This memo covers 12 crystals that contain phosphorus. Their density of states near the Fermi level, formation energy and volume per atom were calculated with VASP using PBE+rVV10L, and the results are tabulated below.

```
crystal    structure  DOS within 0.2 eV of the Fermi level (states/eV per atom)  formation energy (eV/atom)  volume per atom (Å³)
AsP4          I4/mmm                                                      0.369                        0.36                17.637
Zn3P2          Pn-3m                                                      0.129                        0.01                18.364
GeP3            R-3m                                                      0.223                       -0.03                17.888
SnP3            R-3m                                                      0.236                       -0.06                21.026
InP3            R-3m                                                      0.130                       -0.09                20.273
TaReMoP3         P-6                                                      0.363                       -0.63                14.748
Li2MnCoP2      P-4m2                                                      0.552                       -0.67                13.316
TaWMoP3          P-6                                                      0.332                       -0.70                14.935
TaVMoP3          P-6                                                      0.490                       -0.83                14.509
TaNbMoP3         P-6                                                      0.434                       -0.90                15.370
TaNbP2         P-6m2                                                      0.172                       -1.00                15.936
NbP          WC type                                                      0.255                       -1.05                15.896
```

For volume per atom, the extremes are SnP3 at 21.026 Å³ and Li2MnCoP2 at 13.316 Å³, the former being the largest and the latter the smallest in the table. Broadly, volume per atom and density of states near the Fermi level move in opposite directions: where the volume per atom is larger, the density of states near the Fermi level is usually lower. This does not hold for every pair. AsP4 has the larger volume per atom (17.637 Å³ against 14.935 Å³ for TaWMoP3), yet its density of states near the Fermi level is higher: 0.369 states/eV per atom against 0.332 states/eV per atom. Averaged over the 5 crystals that contain tantalum, the volume per atom is 15.100 Å³. For the others the mean is 17.771 Å³.